## Densities across crystals of two elements

This table covers 8 crystals of two elements. Its columns give the densities, computed with MS-B86bl using VASP. One column is different. The mean atomic mass comes from the formula, not from the calculations.

```
crystal             mean atomic mass (u)  density (g/cm³)
TiO2 (rutile)                       26.6              4.1
TiN (zinc blende)                   30.9              4.2
GaAs (zinc blende)                  72.3              5.1
PbS (zinc blende)                  119.6              5.4
Al2Pd (P-62m)                       53.5              5.9
AlFe3 (Fm-3m)                       48.6              6.8
VW (Fd-3m)                         117.4             13.4
AgPt (P4/mmm)                      151.5             15.8
```

The mean atomic mass and the density tend to move together. A higher mean atomic mass usually comes with a higher density. There can be exceptions. GaAs and AlFe3 break the pattern. The mean atomic mass of GaAs is higher: 72.3 u against 48.6 u. But its density is lower: 5.1 g/cm³ against 6.8 g/cm³. Density is mean atomic mass over volume per atom. GaAs has the heavier atoms. But its volume per atom is 23.502 Å³, against 11.820 Å³ for AlFe3. That difference is big enough to make GaAs less dense than AlFe3. The mean atomic mass of PbS is 119.6 u. That of VW is 117.4 u, nearly the same. But their density values, 5.4 g/cm³ and 13.4 g/cm³, are clearly apart.